# Table of surface energy, mean nearest-neighbour distance, work function and density of states near the Fermi level: films with (110) faces

Below are calculated values of the surface energy, mean nearest-neighbour distance, work function and density of states near the Fermi level for 7 films with (110) faces. The method throughout was PBE, run in the unnamed code.

| crystal | crystal structure | film | surface energy (J/m²) | mean nearest-neighbour distance (Å) | work function (eV) | DOS within 0.2 eV of the Fermi level (states/eV per atom) |
|---|---|---|---|---|---|---|
| TiAl(110) | P4/mmm | 4.0 Å | 1.7 | 2.7427 | 3.9 | 2.2 |
| HfTi3(110) | P4/mmm | 8.5 Å | 1.5 | 2.7614 | 4.0 | 1.6 |
| Ti2AlGa(110) | Pmmm | 6.9 Å | 1.6 | 2.7634 | 4.3 | 1.2 |
| TiW2(110) | C2/m | 7.8 Å | 3.0 | 2.6042 | 3.9 | 1.1 |
| Fe2CoPd(110) | P4/mmm | 7.8 Å | 2.0 | 2.4602 | 4.6 | 0.9 |
| LiNi2Sn(110) | Heusler | 10.6 Å | 1.0 | 2.5241 | 4.1 | 0.7 |
| AlCu3(110) | Fm-3m | 6.2 Å | 1.4 | 2.5088 | 4.7 | 0.3 |

Mean nearest-neighbour distance runs from 2.4602 Å for Fe2CoPd(110) up to 2.7634 Å for Ti2AlGa(110). Where the mean nearest-neighbour distance is larger, the density of states near the Fermi level is mostly higher as well, though not in every case. Compare Ti2AlGa(110) and TiAl(110). Although Ti2AlGa(110) has the larger mean nearest-neighbour distance (2.7634 Å, with 2.7427 Å for TiAl(110)), its density of states near the Fermi level is lower, at 1.2 states/eV per atom against 2.2 states/eV per atom.